For 7 point defects in crystals that contain potassium, the maximum gap near the Fermi level and maximum atomic spin moment were calculated with HSE06 in VASP 6.6.1. The values are collected in the following table. All calculations start from structures relaxed beforehand with PBE.

```
crystal,crystal structure,defect,max. gap near the Fermi level (eV),max. spin moment of an atom (μB)
KMnF3,cubic perovskite,25% Cu,3.19,4.555
KMgF3,cubic perovskite,"Bi-doped, cell of 35 atoms",5.25,0.543
K2NaCl3,P-3m1,"Na vacancy, −1.2% biaxial strain in the (0001) plane, cell of 23 atoms",6.11,0.125
KLaTe2,R-3m,"K interstitial, cell of 29 atoms",2.15,0.102
K2NaInP2,C2/c,"Mg-doped, cell of 24 atoms",1.59,0.079
KBiS2,R-3m,"Cl-doped, cell of 28 atoms",1.66,0.070
K2SnAs2S6,P-3,"K vacancy, cell of 32 atoms",1.59,0.046
```

The largest maximum atomic spin moment in the table belongs to KMnF3 with 25% Cu (4.555 μB), the smallest to the K vacancy in K2SnAs2S6 (0.046 μB). The table shows a tendency for the maximum atomic spin moment to be larger in crystals whose maximum gap near the Fermi level is larger. One counterexample is the Na vacancy in K2NaCl3, whose maximum gap near the Fermi level of 6.11 eV is larger than that of KMnF3 with 25% Cu (3.19 eV). Its maximum atomic spin moment of 0.125 μB is nevertheless smaller than the 4.555 μB found for KMnF3 with 25% Cu.